This table lists the density of states near the Fermi level, surface energy and mean nearest-neighbour distance of 7 films that contain copper. We calculate all values with PBE in VASP.

```
crystal         crystal structure    film  DOS within 0.2 eV of the Fermi level (states/eV per atom)  surface energy (J/m²)  mean nearest-neighbour distance (Å)
LaCuSbO(100)               P4/nmm   4.1 Å                                                       0.78                  0.587                               2.3972
NaCuAs(11-20)            P6_3/mmc   4.1 Å                                                       0.92                  0.642                               2.5109
AlCu(10-10)                  R-3m   4.0 Å                                                       0.47                  1.104                               2.5114
Ni3Cu2Sn2(001)               C2/m   4.8 Å                                                       0.79                  1.113                               2.4245
TiZnNiCu(110)                P4mm   8.6 Å                                                       0.77                  1.341                               2.4799
CoCuSi2(100)               Pmn2_1  10.2 Å                                                       0.46                  1.634                               2.2624
Ni3Cu(100)                 I4/mmm   7.1 Å                                                       1.47                  2.025                               2.4489
```

In these data, the mean nearest-neighbour distance does not follow the surface energy in any clear way. The table's highest surface energy belongs to Ni3Cu(100) (2.025 J/m²), its lowest to LaCuSbO(100) (0.587 J/m²).